**Minimum optical phonon frequency, mean nearest-neighbour distance and lattice parameter c of crystals with the rutile structure**

In the table below, 15 crystals with the rutile structure are listed together with their minimum optical phonon frequency, mean nearest-neighbour distance and lattice parameter c, which were calculated with MACE-MPA-0 using MACE.

| crystal | min. optical phonon at Γ (cm⁻¹) | mean nearest-neighbour distance (Å) | c (Å) |
|---|---|---|---|
| SiO2 | 232.58 | 1.779 | 2.698 |
| TaO2 | 76.35 | 2.000 | 2.903 |
| GeO2 | 159.69 | 1.899 | 2.909 |
| NbO2 | 98.80 | 2.025 | 2.951 |
| TiO2 | -111.57 | 1.960 | 2.967 |
| Ti2N | 99.31 | 2.072 | 3.023 |
| VO2 | 89.44 | 1.908 | 3.025 |
| OsO2 | 102.76 | 1.971 | 3.179 |
| SnO2 | 112.48 | 2.086 | 3.227 |
| FeF2 | 71.69 | 2.067 | 3.344 |
| MnF2 | 65.86 | 2.156 | 3.353 |
| AuO2 | -44.79 | 2.054 | 3.398 |
| TeO2 | -305.69 | 2.208 | 3.472 |
| SnS2 | -49.65 | 2.535 | 3.810 |
| SnSe2 | -52.27 | 2.707 | 4.136 |

Of the crystals listed, SiO2 has the highest minimum optical phonon frequency, at 232.58 cm⁻¹, and TeO2 the lowest, at -305.69 cm⁻¹. A larger lattice parameter c tends to go with a lower minimum optical phonon frequency in this table. This does not hold for SnO2 and TaO2. The lattice parameter c of SnO2 is larger (3.227 Å against 2.903 Å), but its minimum optical phonon frequency is higher (112.48 cm⁻¹ against 76.35 cm⁻¹). Along SnO2 112.48 cm⁻¹, SnS2 -49.65 cm⁻¹, SnSe2 -52.27 cm⁻¹, where only one element moves down its group, each step is accompanied by a fall in the minimum optical phonon frequency. In the table of phonon frequencies, imaginary frequencies are listed as negative numbers. Where they are present, the structure is taken to be unstable in the given form.